Below are 15 crystals that contain hafnium. For each, bulk modulus, elastic constant C44 and elastic constant C13 were calculated with MACE-MPA-0, using MACE.

| crystal | structure | bulk modulus (GPa) | C44 (GPa) | C13 (GPa) |
|---|---|---|---|---|
| CaHfB4C4 | P4/m | 211.74 | 49.0 | 37 |
| BaHfSO2 | P4/mmm | 98.50 | 34.3 | 38 |
| RbHf2AlO6 | P4/mmm | 145.93 | 53.9 | 52 |
| Hf3Ge3N8 | P-6 | 99.24 | 23.0 | 71 |
| BaSrHfSnO6 | P4/mmm | 146.03 | 81.6 | 77 |
| Ba2HfTaO6 | P4/mmm | 155.77 | 67.9 | 91 |
| Hf2ZnPt | P4mm | 138.27 | 66.2 | 119 |
| HfVNi6 | P-6m2 | 190.79 | 69.7 | 123 |
| HfMoGe | I4mm | 175.51 | 71.3 | 137 |
| ZrHfSi2O8 | I-4m2 | 206.52 | 95.8 | 140 |
| HfTi2CN2 | P-3m1 | 260.47 | 185.5 | 154 |
| Hf3NbC4 | R-3m | 292.20 | 207.6 | 169 |
| ZrHf5C2N4 | P-3m1 | 273.22 | 166.7 | 175 |
| Hf3Nb2C5 | R-3m | 294.83 | 206.7 | 179 |
| HfWMoC2 | R3m | 268.64 | 80.2 | 190 |

The bulk modulus is highest for Hf3Nb2C5 (294.83 GPa) and lowest for BaHfSO2 (98.50 GPa). Crystals with a higher elastic constant C44 mostly have a higher bulk modulus as well. BaSrHfSnO6 and CaHfB4C4 break the trend. The elastic constant C44 is higher for BaSrHfSnO6 (81.6 GPa) than for CaHfB4C4 (49.0 GPa). The bulk modulus is lower for BaSrHfSnO6 (146.03 GPa) than for CaHfB4C4 (211.74 GPa). Split the table by whether the crystals contain carbon. The 6 that do have a mean bulk modulus of 266.85 GPa. The others have a mean of 150.73 GPa. For BaSrHfSnO6 and HfWMoC2, the elastic constant C44 is close: 81.6 GPa and 80.2 GPa. The bulk modulus, however, is 146.03 GPa for BaSrHfSnO6 and 268.64 GPa for HfWMoC2.